The table lists 19 crystals of space group P3m1 with their minimum direct gap, bulk modulus, volume per atom and elastic constant C13. We calculate all values with optB88-vdW in CP2K 2026.2.

| crystal | minimum direct gap (eV) | bulk modulus (GPa) | volume per atom (Å³) | C13 (GPa) |
|---|---|---|---|---|
| AlInAsP | 0.492 | 62.2 | 25.002 | 31.04 |
| SrIBr | 3.914 | 14.4 | 40.975 | 9.38 |
| ScInN2 | 1.355 | 131.7 | 15.297 | 96.12 |
| YAlInN3 | 1.867 | 174.5 | 12.196 | 84.64 |
| Ge3I5Br | 1.670 | 17.7 | 36.548 | 9.39 |
| CdIBr | 2.033 | 19.6 | 33.345 | 10.61 |
| SiSeS | 1.460 | 43.3 | 20.358 | 10.83 |
| YScAlN3 | 1.548 | 190.4 | 11.541 | 86.22 |
| WMoSe2S2 | 1.329 | 54.9 | 19.746 | 12.35 |
| GeIBr | 2.184 | 19.1 | 33.473 | 10.82 |
| BaIBr | 3.850 | 13.3 | 45.709 | 10.43 |
| BaZrS3 | 1.407 | 62.7 | 25.946 | 45.99 |
| Al3BAs2P2 | 0.644 | 81.8 | 19.907 | 35.77 |
| SnIBr | 1.946 | 15.8 | 38.719 | 10.89 |
| Mo2SeS3 | 1.166 | 57.4 | 18.964 | 12.88 |
| Zn3HgSeS3 | 0.564 | 60.6 | 22.781 | 40.06 |
| BaTiS3 | 0.808 | 62.0 | 24.156 | 46.13 |
| InAlN2 | 0.858 | 149.8 | 13.342 | 83.68 |
| Sn3Se5S | 0.491 | 32.2 | 26.804 | 17.56 |

The elastic constant C13 and the bulk modulus tend to rise together. A higher elastic constant C13 usually goes with a higher bulk modulus. An exception is SnIBr against CdIBr: SnIBr has the higher elastic constant C13 of the two (10.89 GPa against 10.61 GPa), yet its bulk modulus of 15.8 GPa is lower than that of CdIBr (19.6 GPa). At the top of the elastic constant C13 scale stands ScInN2, with 96.12 GPa. At the bottom stands SrIBr, with 9.38 GPa. Group the crystals. Those that contain nitrogen (4 of them) average 87.67 GPa in elastic constant C13. The remaining ones average 20.94 GPa.